# Crystals of four elements, calculated densities of states near the Fermi level

Values of densities of states near the Fermi level for 9 crystals of four elements follow. They were calculated with rSCAN in Quantum ESPRESSO. Structures were relaxed beforehand with r2SCAN. Unlike the other columns, the mean atomic mass is taken from the formula.

| crystal | DOS within 0.2 eV of the Fermi level (states/eV per atom) | mean atomic mass (u) |
|---|---|---|
| TiTaMoSi6 (P2) | 0.31 | 55 |
| TiNbAlC (P-6m2) | 0.32 | 45 |
| TiNb2MoN4 (P3m1) | 0.36 | 48 |
| TiTaAl3Co (Amm2) | 0.40 | 61 |
| TaCrAlC (P-3m1) | 0.41 | 68 |
| PtIrWMo (Pmm2) | 0.48 | 167 |
| CuIrWMo (Pmm2) | 0.65 | 134 |
| PtIrRuW (Pmm2) | 0.80 | 168 |
| Ta2NbRu4W (P4mm) | 0.89 | 130 |

The density of states near the Fermi level is highest for Ta2NbRu4W (0.89 states/eV per atom) and lowest for TiTaMoSi6 (0.31 states/eV per atom). Where the density of states near the Fermi level is higher, the mean atomic mass is mostly higher as well. Compared with PtIrWMo, Ta2NbRu4W has the higher density of states near the Fermi level (0.89 states/eV per atom against 0.48 states/eV per atom), yet its mean atomic mass of 130 u is lower than the 167 u of PtIrWMo. The 4 crystals that contain tungsten have a mean density of states near the Fermi level of 0.71 states/eV per atom, the others one of 0.36 states/eV per atom.